Here 8 crystals of space group P3m1 are listed with mean nearest-neighbour distance and formation energy. These values were calculated in ABINIT with PBEsol. The column of mean atomic mass needs no calculation. The formula fixes it.

| crystal | mean nearest-neighbour distance (Å) | mean atomic mass (u) | formation energy (eV/atom) |
|---|---|---|---|
| TaNbMo2C2 | 2.1287 | 82 | -0.403 |
| Ge2Sn3C | 2.4194 | 86 | 0.490 |
| MgGeN2 | 1.8760 | 31 | -0.492 |
| Zr2CN | 2.2910 | 52 | -1.488 |
| BaZn2AsP | 2.6309 | 75 | -0.638 |
| InAlN2 | 1.9545 | 42 | -0.654 |
| Al2GaInN4 | 1.9302 | 37 | -0.838 |
| Al2Ga2Sb3As | 2.5762 | 79 | -0.154 |

Of the crystals in the table, BaZn2AsP has the largest mean nearest-neighbour distance, at 2.6309 Å. The smallest mean nearest-neighbour distance belongs to MgGeN2, at 1.8760 Å. In most pairs of crystals, the one with the higher mean atomic mass also has the larger mean nearest-neighbour distance. The tendency fails for TaNbMo2C2 and BaZn2AsP. The mean atomic mass is 82 u for TaNbMo2C2 and 75 u for BaZn2AsP. The mean nearest-neighbour distance is 2.1287 Å for TaNbMo2C2 and 2.6309 Å for BaZn2AsP, so that of TaNbMo2C2 is smaller.